The table covers 12 films that contain iron. Its columns give the density of states near the Fermi level and net spin moment per atom. Every value comes from a calculation with LDA in CP2K. Relaxation of the structures was done first, with PBE.

\begin{tabular}{lrrrr}
\hline
crystal & crystal structure & film & DOS within 0.2 eV of the Fermi level (states/eV per atom) & net moment per atom (μB) \\
\hline
Fe2TeSe(11-20) & P-6m2 & 4.0 Å & 1.6 & 1.7 \\
Fe3Ge(111) & Cu3Au type & 4.2 Å & 1.2 & 1.8 \\
Fe2Ni(001) & I4/mmm & 5.6 Å & 1.1 & 2.2 \\
Fe2NiCu(110) & P4/mmm & 3.6 Å & 1.0 & 1.7 \\
Mn2FeSn(100) & Ama2 & 8.6 Å & 1.0 & 2.3 \\
AlFe(110) & CsCl type & 4.1 Å & 0.9 & 1.1 \\
FeCo(110) & CsCl type & 4.0 Å & 0.8 & 2.3 \\
V3Al2Fe5(110) & – & 10 Å, Al at the surface & 0.8 & 0.0 \\
FeGe(10-10) & P6/mmm & 5.7 Å & 0.7 & 0.9 \\
FeB(001) & Pnma & 8.0 Å & 0.6 & 0.9 \\
FeCu4(10-11) & R-3m & 6.6 Å & 0.5 & 0.6 \\
MnFeB8(110) & P2/m & 5.0 Å & 0.2 & 0.1 \\
\hline
\end{tabular}

For Fe2TeSe(11-20), the density of states near the Fermi level is 1.6 states/eV per atom. No other crystal here reaches that. At the other end stands MnFeB8(110), with 0.2 states/eV per atom. In most pairs of crystals, the one with the higher density of states near the Fermi level also has the larger net spin moment per atom.

Check Fe2TeSe(11-20) and FeCo(110) for yourself. Fe2TeSe(11-20) has the higher density of states near the Fermi level (1.6 states/eV per atom, against 0.8 states/eV per atom for FeCo(110)), yet its net spin moment per atom (1.7 μB) is smaller than that of FeCo(110) (2.3 μB). Fe3Ge(111) and Mn2FeSn(100) form another exception. Fe3Ge(111) has the higher density of states near the Fermi level, 1.2 states/eV per atom against 1.0 states/eV per atom. Its net spin moment per atom is nonetheless smaller, 1.8 μB against 2.3 μB.